For 7 crystals that contain lithium we have calculated the volume per atom, Debye temperature, Young's modulus and Poisson's ratio with SevenNet-0, using SevenNet, and the results are collected in the following table.

| crystal | volume per atom (Å³) | elastic Debye temperature (K) | Young's modulus (GPa) | Poisson's ratio |
|---|---|---|---|---|
| Li4NiF7 (F-43m) | 12.607 | 311.1 | 30.9 | 0.386 |
| LiSbF4 (R-3m) | 13.230 | 277.1 | 43.8 | 0.326 |
| Li3AlGa2S5O (Cm) | 15.870 | 391.0 | 71.3 | 0.282 |
| LiNbS2 (P3m1) | 16.235 | 314.1 | 63.8 | 0.347 |
| Ba2LiGaO4 (P4/mmm) | 16.505 | 328.2 | 86.1 | 0.308 |
| NaLiHg (P-6m2) | 24.585 | 125.5 | 16.1 | 0.288 |
| LiGd (CsCl type) | 26.426 | 197.5 | 41.5 | 0.280 |

Of all the crystals in the table, Ba2LiGaO4 has the highest Young's modulus, 86.1 GPa, and NaLiHg the lowest, 16.1 GPa. A higher Young's modulus mostly goes together with a higher Debye temperature in this table, although some crystals depart from this. LiSbF4 is an exception: its Young's modulus is higher than that of Li4NiF7 (43.8 GPa against 30.9 GPa), yet its Debye temperature is lower, 277.1 K against 311.1 K.